The values in the following table, the volume per atom and density of 8 crystals that contain niobium, were obtained from TPSS calculations in VASP. The column with the mean atomic mass comes from the formula of each crystal, not from the calculations.

| crystal | structure | volume per atom (Å³) | mean atomic mass (u) | density (g/cm³) |
|---|---|---|---|---|
| Ba2NbFeO6 | P4/mmm | 13.58 | 51.9 | 6.35 |
| TaNbS8 | P422 | 18.93 | 53.0 | 4.65 |
| Hf3Nb2SiN6 | P-3m1 | 10.89 | 69.5 | 10.59 |
| HfTiTaNbO8 | Cmm2 | 11.93 | 52.4 | 7.29 |
| TaNbN2 | Imm2 | 11.02 | 75.5 | 11.37 |
| TaNbVN3 | P3 | 10.99 | 61.1 | 9.24 |
| K2NbRuO6 | Fm-3m | 12.40 | 36.8 | 4.93 |
| NbCu3S4 | P-43m | 21.15 | 51.5 | 4.04 |

The largest volume per atom belongs to NbCu3S4 (21.15 Å³) and the smallest to Hf3Nb2SiN6 (10.89 Å³). The density and the volume per atom largely run against each other: a higher density usually comes with a smaller volume per atom. Ba2NbFeO6 and K2NbRuO6 provide a counterexample. The density of Ba2NbFeO6 is higher (6.35 g/cm³ against 4.93 g/cm³), but the volume per atom of Ba2NbFeO6 is larger (13.58 Å³ against 12.40 Å³). The higher density of Ba2NbFeO6 compared with K2NbRuO6 comes entirely from the mass of its atoms. Its volume per atom is in fact larger, but its mean atomic mass of 51.9 u, against 36.8 u for K2NbRuO6, more than makes up for this, as density is mass per atom divided by volume per atom. The 3 crystals that contain nitrogen have a mean volume per atom of 10.97 Å³, against 15.60 Å³ for the others.